# Computed density of states near the Fermi level and formation energy of crystals of space group P4/mmm

The following table gives the density of states near the Fermi level and formation energy for 10 crystals of space group P4/mmm. These values come from PBEsol calculations carried out in VASP.

```
crystal    DOS within 0.2 eV of the Fermi level (states/eV per atom)  formation energy (eV/atom)
Al2GaCo3                                                        0.56                       −0.54
CoWSi4                                                          0.28                       −0.29
Ti2RhRu                                                         0.77                       −0.74
ZnCoGe2S4                                                       0.51                        0.05
V2InAgO6                                                        0.39                       −1.71
AlCo2Mo                                                         1.14                       −0.16
LaMg4Si3                                                        0.31                       −0.34
Ni5Si3Ge2                                                       0.34                       −0.30
BaMg2Pb                                                         0.65                       −0.11
Nb6PtRh                                                         0.97                       −0.16
```

Values of the formation energy lie between −1.71 eV/atom, for V2InAgO6, and 0.05 eV/atom, for ZnCoGe2S4. The density of states near the Fermi level and the formation energy show no clear relation in this set.